Runs with PBEsol in the unnamed code give the substitution energy, distance to the site's neighbours and maximum gap near the Fermi level of 14 point defects in crystals that contain arsenic shown below.

| crystal | crystal structure | defect | substitution energy (eV) | mean distance to neighbours (Å) | max. gap near the Fermi level (eV) |
|---|---|---|---|---|---|
| Li3AsO4 | Pmn2_1 | F-doped, cell of 32 atoms | 0.4 | 1.8404 | 2.0 |
| AlAs | wurtzite | Sn-doped, cell of 48 atoms | 1.6 | 2.6694 | 1.2 |
| AlInAsP | Pmm2 | Te-doped, cell of 32 atoms | 1.1 | 2.7844 | 0.9 |
| Ga4AsP3 | Amm2 | Ge-doped, cell of 32 atoms | 1.5 | 2.4139 | 0.9 |
| AlGa2As3 | Imm2 | Te-doped, +0.75% biaxial strain in the (001) plane, cell of 30 atoms | 1.0 | 2.6932 | 0.8 |
| MgSnAsP | I2_12_12_1 | In-doped, cell of 40 atoms | 1.3 | 2.6122 | 0.7 |
| Ga3In4AsP6 | Cm | C-doped, cell of 28 atoms | 3.1 | 2.1234 | 0.6 |
| OsAs2 | Pnnm | Sb-doped, cell of 24 atoms | 0.6 | 2.5810 | 0.6 |
| Ba2ZnAsN | P2_1/m | Al-doped, cell of 40 atoms | -0.4 | 1.8039 | 0.6 |
| YAlAsP | Pmm2 | Te-doped, cell of 32 atoms | 0.1 | 2.8658 | 0.5 |
| CdSiAs2 | I-42d | Se-doped, cell of 32 atoms | 0.4 | 2.5966 | 0.4 |
| MgGeAs2 | I-42d | Se-doped, cell of 32 atoms | 1.7 | 2.6136 | 0.3 |
| Cs4CdAsP | R3m | Bi-doped, cell of 28 atoms | 0.6 | 2.6393 | 0.3 |
| BeSnAsP | Cc | B-doped, cell of 32 atoms | 1.4 | 2.0546 | 0.3 |

No clear trend links maximum gap near the Fermi level to substitution energy in this table.

The defects are neutral. Their energies refer to atoms exchanged with the pure elements.